Crystals that contain tellurium: volume per atom, formation energy and density

The table gives calculated values of the volume per atom, formation energy and density for 9 crystals that contain tellurium. The calculations were done in SIESTA with PBEsol+D3(BJ). The column with the mean atomic mass follows from the formula alone and is not a calculated result.

| crystal | structure | mean atomic mass (u) | volume per atom (Å³) | formation energy (eV/atom) | density (g/cm³) |
|---|---|---|---|---|---|
| Hg3TeS2 | P3m1 | 132.2 | 27.6 | -0.19 | 8.0 |
| Bi4AsTe2Se2Br | Cm | 140.4 | 29.4 | -0.30 | 7.9 |
| Zn3Hg3Te5S | P3m1 | 122.3 | 29.3 | -0.13 | 6.9 |
| CdPbTe2 | P3m1 | 143.7 | 38.5 | -0.07 | 6.2 |
| Zn3Pb3Te5S | P3m1 | 124.0 | 33.7 | -0.12 | 6.1 |
| In4TeSe2S | Pm | 97.1 | 29.1 | -0.43 | 5.5 |
| Ga4TeSeS2 | P3m1 | 68.7 | 23.1 | -0.54 | 4.9 |
| Ca4TeSe3 | Pm-3m | 65.6 | 25.9 | -2.07 | 4.2 |
| Mg5CdTe6 | Pm | 83.3 | 33.0 | -0.66 | 4.2 |

As a rough trend, the density is higher for crystals whose mean atomic mass is higher. CdPbTe2 departs from this tendency: its mean atomic mass is higher than that of Hg3TeS2 (143.7 u against 132.2 u), yet its density is lower (6.2 g/cm³ against 8.0 g/cm³). It may seem surprising that CdPbTe2 is less dense than Hg3TeS2 while having the heavier atoms. The explanation is the volume per atom, which is 38.5 Å³ for CdPbTe2 and 27.6 Å³ for Hg3TeS2. Density is the mean atomic mass divided by this volume, and the larger volume outweighs the higher mass.